### Crystals of three elements, calculated maximum zone-centre phonon frequency without LO shift, minimum optical phonon frequency and volume per atom

Calculated values (SevenNet-0, SevenNet) of the maximum zone-centre phonon frequency without LO shift, minimum optical phonon frequency and volume per atom are listed for 12 crystals of three elements.

| crystal | max. phonon at Γ, no LO shift (cm⁻¹) | min. optical phonon at Γ (cm⁻¹) | volume per atom (Å³) |
|---|---|---|---|
| Sc2BN3 (P-3m1) | 920 | -610.44 | 8.87 |
| YTaO4 (P-4m2) | 673 | -132.97 | 11.61 |
| CuBiTe2 (P-4m2) | 154 | 30.38 | 34.42 |
| Ta3Mo3N4 (P4mm) | 557 | 32.67 | 11.76 |
| CdSnO3 (Cm) | 607 | 41.40 | 13.05 |
| RbLuSe2 (R-3m) | 158 | 58.67 | 30.04 |
| Nd2TeS2 (P-3m1) | 221 | 61.34 | 29.12 |
| Fe2Co2Ni (R3m) | 309 | 62.86 | 11.23 |
| Ta5NbC6 (C2/m) | 632 | 67.60 | 11.30 |
| ZnSnO3 (C2/m) | 631 | 69.63 | 12.75 |
| Co2RuSi6 (P-3m1) | 369 | 73.40 | 13.61 |
| Nb6GaPb (Pm-3) | 176 | 92.27 | 18.46 |

- Volume per atom and maximum zone-centre phonon frequency without LO shift mostly run opposite: a larger volume per atom usually means a lower maximum zone-centre phonon frequency without LO shift.
- An exception: the volume per atom of ZnSnO3 is larger than that of Fe2Co2Ni (12.75 Å³ against 11.23 Å³), but its maximum zone-centre phonon frequency without LO shift is higher (631 cm⁻¹ against 309 cm⁻¹).
- Though Fe2Co2Ni and Ta5NbC6 differ little in volume per atom (11.23 Å³ against 11.30 Å³), their maximum zone-centre phonon frequencies without LO shift differ clearly (309 cm⁻¹ against 632 cm⁻¹).
- Of all entries, CuBiTe2 has the largest volume per atom and Sc2BN3 the smallest: 34.42 Å³ and 8.87 Å³.

The phonon table uses negative numbers to denote imaginary frequencies. An imaginary frequency means the structure is unstable in the form considered.